Calculated density, effective electron mass and volume per atom of crystals that contain niobium

The table below lists the density, effective electron mass and volume per atom of 9 crystals that contain niobium, as calculated with r2SCAN in VASP. The mean atomic mass is listed for reference. It was not computed. It is fixed by the formula.

| crystal | structure | density (g/cm³) | electron mass (mₑ) | volume per atom (Å³) | mean atomic mass (u) |
|---|---|---|---|---|---|
| LiNbO2 | P6_3/mmc | 5.8 | 1.7 | 9.502 | 32.96 |
| Rb2KNbO8 | I-42m | 3.7 | 2.6 | 16.049 | 35.91 |
| TaNbAl2O8 | P2 | 6.3 | 2.0 | 10.040 | 37.98 |
| NaSrHfNbO6 | F-43m | 6.1 | 0.5 | 13.103 | 47.80 |
| AgNbO3 | Fd-3m | 5.8 | 0.5 | 14.126 | 49.75 |
| Ba3MgNb2O9 | P-3m1 | 6.2 | 0.8 | 13.696 | 51.07 |
| LaYTaNbO8 | P2 | 6.7 | 3.0 | 13.029 | 52.47 |
| Ba2LaNbO6 | C2/m | 6.2 | 0.8 | 16.160 | 60.25 |
| Ba2NbBiO6 | I4/m | 7.1 | 0.6 | 15.766 | 67.25 |

There is a trend here. As the density goes up, the mean atomic mass tends to go up too. Expect some exceptions. Here is a case that breaks the rule. TaNbAl2O8 has a density of 6.3 g/cm³, AgNbO3 one of 5.8 g/cm³. So the density is higher for TaNbAl2O8. Its mean atomic mass is 37.98 u, though, and that is lower than 49.75 u for AgNbO3. Compare AgNbO3 and TaNbAl2O8. The atoms of AgNbO3 are heavier, yet AgNbO3 is less dense. The volume per atom settles it: 14.126 Å³ for AgNbO3, 10.040 Å³ for TaNbAl2O8.

A word of caution. These calculations do not show whether a crystal can be made. Some of the crystals here exist only on paper.